### The minimum direct gaps of crystals that contain nitrogen

The following table contains the minimum direct gaps of 7 crystals that contain nitrogen. These values were obtained by calculation with PBEsol, run in ABINIT 10.8.3. The mean atomic mass was determined from the chemical formula and not from the calculations.

```json
[
  {"crystal": "Sr3BiN", "structure": "Pm-3m", "mean atomic mass (u)": 97, "minimum direct gap (eV)": 0.202},
  {"crystal": "YSc2InN4", "structure": "P4/mmm", "mean atomic mass (u)": 44, "minimum direct gap (eV)": 0.220},
  {"crystal": "Ga3InN4", "structure": "Pmn2_1", "mean atomic mass (u)": 48, "minimum direct gap (eV)": 1.037},
  {"crystal": "Sc4InN5", "structure": "R-3m", "mean atomic mass (u)": 36, "minimum direct gap (eV)": 1.351},
  {"crystal": "Si3Sn3N8", "structure": "P-6", "mean atomic mass (u)": 39, "minimum direct gap (eV)": 1.427},
  {"crystal": "Sc2InN3", "structure": "I-4m2", "mean atomic mass (u)": 41, "minimum direct gap (eV)": 1.881},
  {"crystal": "Ga3B2N5", "structure": "I-4m2", "mean atomic mass (u)": 30, "minimum direct gap (eV)": 2.948}
]
```

Of the crystals in the table, Ga3B2N5 had the largest minimum direct gap, at 2.948 eV, and Sr3BiN the smallest, at 0.202 eV. A smaller minimum direct gap was usually found in the crystals whose mean atomic mass was higher. Compared with Sc4InN5, Sc2InN3 had a higher mean atomic mass, 41 u against 36 u, and yet a larger minimum direct gap, 1.881 eV against 1.351 eV, contrary to the tendency.